# Crystals that contain selenium: density, volume per atom and formation energy

UPET calculations with PET-OMat-S+D3(BJ) gave the density, volume per atom and formation energy of the 10 crystals that contain selenium set out in the table.

| crystal | structure | density (g/cm³) | volume per atom (Å³) | formation energy (eV/atom) |
|---|---|---|---|---|
| WSeS | P-3m1 | 8.7 | 18.773 | -0.749 |
| Zn10Te3SeS6 | P1 | 4.9 | 22.116 | -0.676 |
| ZrHf2SeS5 | Cm | 5.7 | 22.122 | -1.635 |
| Ga3Se2S | Cm | 4.7 | 23.555 | -0.607 |
| ZnAl2Se4 | I-4 | 4.4 | 23.559 | -0.796 |
| SnSe2 | CdI2 type | 6.0 | 25.719 | -0.382 |
| Cd5SnSeS5 | Cm | 4.9 | 25.890 | -0.595 |
| GaIn3Se2S2 | Pm | 5.0 | 26.475 | -0.550 |
| MgZn2Te2Se | I-4m2 | 4.9 | 27.749 | -0.582 |
| Cd3TeSe2 | I-4m2 | 5.6 | 30.621 | -0.476 |

- By and large, the volume per atom rises with the formation energy. Crystals whose formation energy is higher tend to have a volume per atom that is larger.
- SnSe2 goes against this: its formation energy is higher than that of MgZn2Te2Se (-0.382 eV/atom against -0.582 eV/atom), yet its volume per atom is smaller (25.719 Å³ against 27.749 Å³).
- Of the crystals listed, SnSe2 has the highest formation energy, at -0.382 eV/atom, whilst ZrHf2SeS5 has the lowest, at -1.635 eV/atom.